# Crystals of space group Cm that contain phosphorus with their calculated bulk modulus, mean nearest-neighbour distance and Young's modulus

Listed are 10 crystals of space group Cm that contain phosphorus and their bulk modulus, mean nearest-neighbour distance and Young's modulus. The calculations used PET-MAD-S 1.6+D3(BJ) and were carried out in UPET. The mean atomic mass is given for reference. It is derived from the formula, not computed.

| crystal | bulk modulus (GPa) | mean nearest-neighbour distance (Å) | mean atomic mass (u) | Young's modulus (GPa) |
|---|---|---|---|---|
| AlGa2B3P6 | 108.8 | 2.066 | 32 | 192.6 |
| Al2B3As3P2 | 104.1 | 2.100 | 37 | 183.1 |
| InB5PN5 | 74.7 | 1.543 | 22 | 120.7 |
| Al4In3As2P5 | 71.6 | 2.418 | 54 | 96.4 |
| Al3In3As2P4 | 70.2 | 2.427 | 58 | 91.8 |
| Ga4SbAs2P | 64.6 | 2.419 | 73 | 99.4 |
| In3SbAsP | 55.5 | 2.607 | 95 | 63.6 |
| Ca2Mg4Bi3P | 39.8 | 2.825 | 84 | 65.0 |
| Cd2SbPS6 | 30.6 | 2.290 | 57 | 42.8 |
| AsP5 | 24.3 | 2.242 | 38 | 46.0 |

Among these crystals, AlGa2B3P6 has the highest Young's modulus (192.6 GPa) and Cd2SbPS6 the lowest Young's modulus (42.8 GPa). There is a broad trend in the table. A higher bulk modulus tends to go with a higher Young's modulus, though not in every case. Compare Al4In3As2P5 with Ga4SbAs2P. With 71.6 GPa against 64.6 GPa, Al4In3As2P5 has the higher bulk modulus. Its Young's modulus, however, is lower, at 96.4 GPa against 99.4 GPa.